**Films with (010) faces that contain germanium: density of states near the Fermi level and work function from calculation**

Using VASP at the PBEsol level, the density of states near the Fermi level and work function were worked out for 9 films with (010) faces that contain germanium, as the table shows.

| crystal | crystal structure | film | DOS within 0.2 eV of the Fermi level (states/eV per atom) | work function (eV) |
|---|---|---|---|---|
| PtGe2(010) | – | 12 Å, Ge at the surface | 0.439 | 4.62 |
| PdPtGe2(010) | Pmc2_1 | 18.5 Å | 0.442 | 4.79 |
| CoCuSiGe(010) | Pmc2_1 | 11.5 Å | 0.541 | 4.08 |
| Ni4SiGe(010) | – | 10 Å, Ge at the surface | 0.626 | 4.67 |
| Ta2GeTe(010) | Imm2 | 5.4 Å | 0.744 | 4.37 |
| Th3LuSi2Ge2(010) | – | 12 Å, Lu at the surface | 0.868 | 3.69 |
| Ti2SiGe(010) | C2/m | 5.4 Å | 0.876 | 4.12 |
| Ba2SiGe(010) | – | 8 Å, Si at the surface | 0.878 | 3.11 |
| Th3ScSi2Ge2(010) | – | 12 Å, Sc at the surface | 0.922 | 3.72 |

The work function and the density of states near the Fermi level tended to move in opposite directions in this table. A counterexample came from Ta2GeTe(010) and CoCuSiGe(010): with 4.37 eV the work function of Ta2GeTe(010) was larger than the 4.08 eV of CoCuSiGe(010), but its density of states near the Fermi level of 0.744 states/eV per atom was higher than 0.541 states/eV per atom. At one end of the range was Th3ScSi2Ge2(010), with a density of states near the Fermi level of 0.922 states/eV per atom. At the other was PtGe2(010), with 0.439 states/eV per atom.